## Results for films that contain germanium: mean nearest-neighbour distance and surface energy

This table collects calculated mean nearest-neighbour distance and surface energy for 14 films that contain germanium. The calculations used PET-OMat-S and were carried out in UPET.

```json
[
  {"crystal": "Sc2GeTe4(100)", "crystal structure": "I-4m2", "film": "5.8 Å", "mean nearest-neighbour distance (Å)": 2.79, "surface energy (J/m²)": 0.134},
  {"crystal": "ZrTiSiGe(100)", "crystal structure": "P2_1/m", "film": "9.7 Å", "mean nearest-neighbour distance (Å)": 2.59, "surface energy (J/m²)": 1.791},
  {"crystal": "Mn3Ge(111)", "crystal structure": "Cu3Au type", "film": "8.3 Å", "mean nearest-neighbour distance (Å)": 2.55, "surface energy (J/m²)": 1.684},
  {"crystal": "BaAlGeF(101)", "crystal structure": "P4/nmm", "film": "3.9 Å", "mean nearest-neighbour distance (Å)": 2.55, "surface energy (J/m²)": 0.525},
  {"crystal": "TiGe2(100)", "crystal structure": "Fddd", "film": "5.0 Å", "mean nearest-neighbour distance (Å)": 2.54, "surface energy (J/m²)": 1.391},
  {"crystal": "PtGe(010)", "crystal structure": "Pnma", "film": "5.5 Å", "mean nearest-neighbour distance (Å)": 2.49, "surface energy (J/m²)": 1.022},
  {"crystal": "Si2Ge3Pb(010)", "crystal structure": "Imm2", "film": "12.2 Å", "mean nearest-neighbour distance (Å)": 2.49, "surface energy (J/m²)": 0.880},
  {"crystal": "PdIrGe2(010)", "crystal structure": "Pmc2_1", "film": "18.6 Å", "mean nearest-neighbour distance (Å)": 2.49, "surface energy (J/m²)": 1.325},
  {"crystal": "Ni2Ru2SiGe(11-20)", "crystal structure": "P3m1", "film": "4.1 Å", "mean nearest-neighbour distance (Å)": 2.43, "surface energy (J/m²)": 1.597},
  {"crystal": "MnNi2Ge2(001)", "crystal structure": "Cmcm", "film": "14.9 Å", "mean nearest-neighbour distance (Å)": 2.39, "surface energy (J/m²)": 0.829},
  {"crystal": "CdGeP2(11-20)", "crystal structure": "R3m", "film": "6.0 Å", "mean nearest-neighbour distance (Å)": 2.36, "surface energy (J/m²)": 0.412},
  {"crystal": "NiGe(010)", "crystal structure": "Pnma", "film": "3.5 Å", "mean nearest-neighbour distance (Å)": 2.35, "surface energy (J/m²)": 1.088},
  {"crystal": "MgGeN2(100)", "crystal structure": "Pna2_1", "film": "8.3 Å", "mean nearest-neighbour distance (Å)": 1.86, "surface energy (J/m²)": 1.580},
  {"crystal": "GeC3(100)", "crystal structure": "Imm2", "film": "5.7 Å", "mean nearest-neighbour distance (Å)": 1.58, "surface energy (J/m²)": 0.698}
]
```

At 1.791 J/m², the surface energy of ZrTiSiGe(100) is the highest in the set. The surface energy of Sc2GeTe4(100), 0.134 J/m², is the lowest. In this set, the mean nearest-neighbour distance does not follow the surface energy in any clear way.